This section treats 9 films that contain strontium. The table gives their surface energy and mean nearest-neighbour distance, each computed with PET-OMAD-S in UPET.

```
crystal          crystal structure    film  surface energy (J/m²)  mean nearest-neighbour distance (Å)
Rb5Sr2Bi3(100)              I4/mmm   5.9 Å                   0.21                               3.5256
SrTe(110)                rock salt  11.7 Å                   0.62                               3.2373
SrCl2(010)                    Pnnm  13.3 Å                   0.25                               2.8284
SrSi(001)                     Cmcm   8.1 Å                   0.71                               2.7847
SrMg2As2(10-11)              P-3m1  10.1 Å                   0.51                               2.7343
SrPd2As2(100)               P4/nmm   6.7 Å                   0.76                               2.6202
SrPd2Ge2(100)               I4/mmm   6.6 Å                   0.92                               2.6012
Sr2Cu6P5(101)               I4/mmm   8.1 Å                   0.88                               2.4054
SrMg2N2(11-20)               P-3m1   7.3 Å                   1.38                               2.1711
```

Crystals with a higher surface energy mostly have a smaller mean nearest-neighbour distance. One exception concerns SrTe(110) and SrCl2(010): SrTe(110) has the higher surface energy, 0.62 J/m² compared with 0.25 J/m², but its mean nearest-neighbour distance, 3.2373 Å, is larger than the 2.8284 Å of SrCl2(010). Among these crystals, Rb5Sr2Bi3(100) has the largest mean nearest-neighbour distance, 3.5256 Å, and SrMg2N2(11-20) the smallest, 2.1711 Å.